## Lattice parameter c and band gap of crystals of space group P6_3/mmc that contain sulfur

The table below lists lattice parameter c and band gap for 10 crystals of space group P6_3/mmc that contain sulfur, calculated with rVV10 in the unnamed code.

\begin{tabular}{lrr}
\hline
crystal & c (Å) & band gap (eV) \\
\hline
AlS & 15.7579 & 1.5 \\
InS & 16.0510 & 0.3 \\
TaS2 & 12.3526 & 0.0 \\
WS2 & 12.4780 & 0.9 \\
PtS2 & 10.8100 & 0.0 \\
SnS2 & 11.8725 & 0.0 \\
GaS & 15.4036 & 1.1 \\
VS2 & 12.0575 & 0.0 \\
TiS2 & 11.9608 & 0.0 \\
MoS2 & 12.4219 & 0.8 \\
\hline
\end{tabular}

In most pairs of crystals, the one with the larger band gap also has the larger lattice parameter c. Compare WS2 and InS: WS2 has the larger band gap (0.9 eV, 0.3 eV), yet its lattice parameter c of 12.4780 Å is smaller than that of InS, 16.0510 Å.